**Density of states near the Fermi level, density and degree of spin polarisation near the Fermi level of selected crystals that contain iron**

For 7 crystals that contain iron, the density of states near the Fermi level, density and degree of spin polarisation near the Fermi level given below were computed with SIESTA at the revPBE level.

\begin{tabular}{lrrrr}
\hline
crystal & structure & DOS within 0.2 eV of the Fermi level (states/eV per atom) & density (g/cm³) & degree of spin polarisation (\%) \\
\hline
FeNi & CsCl type & 1.6 & 7.9 & 80.5 \\
FeNi & R-3m & 1.0 & 8.1 & 67.0 \\
FeNi & P4/mmm & 0.7 & 8.1 & 51.2 \\
FeNi3 & C2/m & 1.2 & 8.5 & 74.2 \\
FeNi3 & Cu3Au type & 0.7 & 8.5 & 58.9 \\
FePd3 & Cu3Au type & 0.8 & 10.4 & 46.6 \\
FePt3 & Cu3Au type & 1.0 & 17.5 & 31.1 \\
\hline
\end{tabular}

Crystals with a higher density tend to have a lower degree of spin polarisation near the Fermi level. A counterexample is given by FeNi3 (C2/m) and FeNi (P4/mmm). With a density of 8.5 g/cm³, FeNi3 (C2/m) exceeds FeNi (P4/mmm) (8.1 g/cm³) in this respect, but its degree of spin polarisation near the Fermi level, 74.2 %, is higher than the 51.2 % found for FeNi (P4/mmm). The degree of spin polarisation near the Fermi level ranges from 31.1 % for FePt3 to 80.5 % for FeNi (CsCl type). Along FeNi3 (Cu3Au type) 58.9 %, FePd3 46.6 %, FePt3 31.1 %, the degree of spin polarisation near the Fermi level diminishes with each step down the group.